### Minimum direct gap and interlayer binding energy across sheets that contain bismuth

The minimum direct gap and interlayer binding energy shown below for 13 sheets that contain bismuth were calculated with PBE+D3(BJ), with every run done in VASP.

| crystal | form | minimum direct gap (eV) | binding energy of the two layers (J/m²) |
|---|---|---|---|
| BiSbS3 | parallel, S over S | 0.935 | 0.2027 |
| Bi2TeSe2 | turned 180°, Se over Se | 1.071 | 0.2087 |
| Bi2Te2Se | parallel, Te over Te | 0.866 | 0.2353 |
| BiAsTeSe2 | turned 180°, Te over Se | 0.730 | 0.2496 |
| Bi2S3 | parallel, S over a deeper S | 0.745 | 0.3429 |
| BiSbSe3 | turned 180°, Se over Sb | 0.460 | 0.3807 |
| BiSbTeSe2 | turned 180°, Se over Te | 0.668 | 0.3895 |
| Bi2Se3 | parallel, Se over a deeper Se | 0.528 | 0.3935 |
| BiSbTe2S | turned 180°, Te over Sb | 0.639 | 0.4069 |
| InBiTe2Se | parallel, Te over Se | 0.579 | 0.4097 |
| Bi2Te3 | turned 180°, Te over Bi | 0.680 | 0.4154 |
| BiSbTe3 | turned 180°, Te over Bi | 0.567 | 0.4199 |
| BiSbTe2Se | parallel, Te over Se | 0.497 | 0.4335 |

Of all the crystals in the table, Bi2TeSe2 has the largest minimum direct gap (1.071 eV) and BiSbSe3 has the smallest minimum direct gap (0.460 eV). Crystals with a higher interlayer binding energy tend to have a smaller minimum direct gap, though not without exceptions. The rule does not hold for every pair. Although Bi2Te3 has the higher interlayer binding energy (0.4154 J/m², compared with 0.3807 J/m² for BiSbSe3), its minimum direct gap of 0.680 eV is larger than the 0.460 eV of BiSbSe3.